The densities of states near the Fermi level shown here for 17 crystals of three elements are calculated values. FLEUR MaX-R8.1 was used, with WC as the method. The crystal structures had been relaxed with r2SCAN before these calculations. Unlike the other columns, the mean atomic mass follows directly from the formula.

| crystal | structure | mean atomic mass (u) | DOS within 0.2 eV of the Fermi level (states/eV per atom) |
|---|---|---|---|
| AgAu3Pd2 | C2/m | 151.9 | 0.35 |
| CuAgSn2 | P3m1 | 102.2 | 0.45 |
| Zr2W3Si4 | C2/m | 94.0 | 0.56 |
| Ni3Sn2Sb | P6/mmm | 89.2 | 0.68 |
| Ta3NbC4 | C2/m | 85.5 | 0.34 |
| ZrInNi2 | P6_3/mmc | 80.9 | 0.67 |
| ZrHf2C3 | I4/mmm | 80.7 | 0.14 |
| SrAuO2 | P4/mmm | 79.1 | 0.12 |
| Hf2TiC3 | I4/mmm | 73.5 | 0.14 |
| LaAl2As2 | P-3m1 | 68.5 | 0.61 |
| Al6CuIr | P-6m2 | 52.2 | 0.33 |
| Ti2SiGe | Pmma | 49.1 | 0.53 |
| Sc6Ga2O | Fm-3m | 47.2 | 1.02 |
| Ti3MoN2 | Imm2 | 44.6 | 0.72 |
| NbCrN2 | P-6m2 | 43.2 | 0.68 |
| Ca2Ni2O5 | P4/mmm | 30.8 | 0.72 |
| LiCuH2 | P4/mmm | 18.1 | 0.12 |

A nearly equal mean atomic mass (80.9 u and 80.7 u) does not imply a similar density of states near the Fermi level, as is seen for ZrInNi2 and ZrHf2C3, with 0.67 states/eV per atom and 0.14 states/eV per atom. The density of states near the Fermi level cannot be told from the mean atomic mass here, since no clear relation between the two is found. The mean density of states near the Fermi level is 0.21 states/eV per atom for the 3 crystals that contain carbon and 0.54 states/eV per atom for all others.